# Mean nearest-neighbour distance and density of states near the Fermi level of crystals that contain tellurium

Listed below are 10 crystals that contain tellurium with their mean nearest-neighbour distance and density of states near the Fermi level, as calculated with PBEsol in GPAW.

| crystal | mean nearest-neighbour distance (Å) | DOS within 0.2 eV of the Fermi level (states/eV per atom) |
|---|---|---|
| YGaTe2H2 (Pmm2) | 2.3101 | 0.2 |
| SbTe3H (R-3) | 2.3863 | 0.5 |
| NiTe2 (CdI2 type) | 2.5582 | 0.5 |
| NaNiTe2 (C2/c) | 2.6562 | 0.7 |
| FeTe (rock salt) | 2.6674 | 2.2 |
| TeSe (wurtzite) | 2.7275 | 0.4 |
| ZrTe (Pnma) | 2.8493 | 0.4 |
| Sc4Te (P-42_1c) | 2.8641 | 1.0 |
| InCdTeSe (P4/mmm) | 2.9169 | 0.2 |
| Hg2TeSe (P4/mmm) | 2.9209 | 0.5 |

With a mean nearest-neighbour distance of 2.6562 Å, NaNiTe2 was close to FeTe (2.6674 Å), but its density of states near the Fermi level of 0.7 states/eV per atom differed clearly from the 2.2 states/eV per atom of FeTe. Between the mean nearest-neighbour distance and the density of states near the Fermi level, the table revealed no consistent tendency.